Table of gap between filled and empty levels and change in volume per atom for carbon-doped crystals

Using GPAW with PBEsol, gap between filled and empty levels and change in volume per atom were computed for 10 carbon-doped crystals, and these values make up the table below.

```json
[
  {"crystal": "Si2Ge", "crystal structure": "P-3m1", "defect": "C-doped, cell of 24 atoms", "gap between filled and empty levels (eV)": 0.1, "change in volume (%)": -5.116},
  {"crystal": "Ga3AlAs4", "crystal structure": "P3m1", "defect": "C-doped, cell of 32 atoms", "gap between filled and empty levels (eV)": 0.0, "change in volume (%)": -3.659},
  {"crystal": "Si3Ge", "crystal structure": "Cmcm", "defect": "C-doped, +2.4% biaxial strain in the (010) plane, cell of 32 atoms", "gap between filled and empty levels (eV)": 0.0, "change in volume (%)": -2.882},
  {"crystal": "GeTe", "crystal structure": "Cm", "defect": "C-doped, −1.5% biaxial strain in the (11-20) plane, cell of 32 atoms", "gap between filled and empty levels (eV)": 0.2, "change in volume (%)": -1.001},
  {"crystal": "GaB2As3", "crystal structure": "P3m1", "defect": "C-doped, cell of 24 atoms", "gap between filled and empty levels (eV)": 0.0, "change in volume (%)": -0.575},
  {"crystal": "TaNb2N3", "crystal structure": "R32", "defect": "C-doped, −1% biaxial strain in the (0001) plane, cell of 24 atoms", "gap between filled and empty levels (eV)": 0.0, "change in volume (%)": -0.023},
  {"crystal": "Si2GeN4", "crystal structure": "R3m", "defect": "C-doped, cell of 28 atoms", "gap between filled and empty levels (eV)": 0.0, "change in volume (%)": 1.034},
  {"crystal": "Si3Ge3N8", "crystal structure": "Pm", "defect": "C-doped, cell of 28 atoms", "gap between filled and empty levels (eV)": 0.6, "change in volume (%)": 1.107},
  {"crystal": "Si3N4", "crystal structure": "I-43d", "defect": "C-doped, cell of 28 atoms", "gap between filled and empty levels (eV)": 0.7, "change in volume (%)": 1.179},
  {"crystal": "HfO2", "crystal structure": "P4_2/mnm", "defect": "C-doped, cell of 24 atoms", "gap between filled and empty levels (eV)": 0.0, "change in volume (%)": 1.592}
]
```

If the crystals are sorted by change in volume per atom, the gap between filled and empty levels column does not follow in any clear way. Averaged over the 4 crystals that contain nitrogen, the change in volume per atom comes to 0.824 %, compared with -1.940 % for the rest.